Crystals of space group I-42d that contain nitrogen and their band gap, shear modulus and lattice parameter c

Calculations with PBEsol, carried out in the unnamed plane-wave code, yielded the band gap, shear modulus and lattice parameter c of the 8 crystals of space group I-42d that contain nitrogen shown in the table.

| crystal | band gap (eV) | shear modulus (GPa) | c (Å) |
|---|---|---|---|
| AgPN2 | 2.0 | 83.04 | 7.53 |
| GeSn2N4 | 0.7 | 35.40 | 6.74 |
| BePbN2 | 0.2 | 81.11 | 9.09 |
| MgSiN2 | 3.4 | 96.05 | 7.99 |
| BeGeN2 | 3.1 | 145.35 | 8.43 |
| Ge2SnN4 | 1.0 | 70.60 | 7.04 |
| MgGeN2 | 2.6 | 78.63 | 8.54 |
| Hf2GeN4 | 1.5 | 75.94 | 6.58 |

A general tendency is observed for the shear modulus and the band gap to rise together. The tendency is not followed by BePbN2 and Ge2SnN4. Although the shear modulus of BePbN2 is higher (81.11 GPa against 70.60 GPa), its band gap is smaller than that of Ge2SnN4 (0.2 eV against 1.0 eV).